# Results for films that contain cadmium: ionisation energy, band gap and mean nearest-neighbour distance

Below are the ionisation energy, band gap and mean nearest-neighbour distance of 11 films that contain cadmium. All values were calculated at the PBE level with Quantum ESPRESSO.

| crystal | crystal structure | film | ionisation energy (eV) | band gap (eV) | mean nearest-neighbour distance (Å) |
|---|---|---|---|---|---|
| Mg2ZnCdO4(11-20) | R3m | 6.2 Å | 5.232 | 1.2 | 2.0026 |
| CdGeN2(11-20) | R3m | 5.0 Å | 5.254 | 0.4 | 1.9051 |
| ZnCdTe2(100) | Pmn2_1 | 9.0 Å | 5.397 | 1.7 | 2.6823 |
| Cd5Te3Se2(010) | Cm | 9.1 Å | 5.457 | 1.3 | 2.6994 |
| CdSe(110) | zinc blende | 10.9 Å | 5.670 | 1.2 | 2.6427 |
| Cd2TeSe(11-20) | P3m1 | 4.5 Å | 5.696 | 2.1 | 2.6545 |
| ZnCdO2(11-20) | R3m | 6.9 Å | 5.731 | 0.9 | 1.9830 |
| CsCdBr3(10-10) | P6_3/mmc | 13.7 Å | 5.840 | 3.0 | 3.0051 |
| Cd2SeS(11-20) | P3m1 | 6.4 Å | 5.939 | 1.8 | 2.5456 |
| Zn2CdHgS4(11-20) | P3m1 | 4.0 Å | 6.025 | 2.1 | 2.3460 |
| CaCdF4(101) | P4/mmm | 9.5 Å | 7.995 | 4.1 | 2.3556 |

At the upper end of the ionisation energy values is CaCdF4(101) with 7.995 eV. At the lower end is Mg2ZnCdO4(11-20) with 5.232 eV. On the whole, the band gap follows the ionisation energy: where the ionisation energy is higher, the band gap is usually larger too. An exception is ZnCdO2(11-20): its ionisation energy (5.731 eV) is higher than that of ZnCdTe2(100) (5.397 eV), yet its band gap (0.9 eV) is smaller than that of ZnCdTe2(100) (1.7 eV).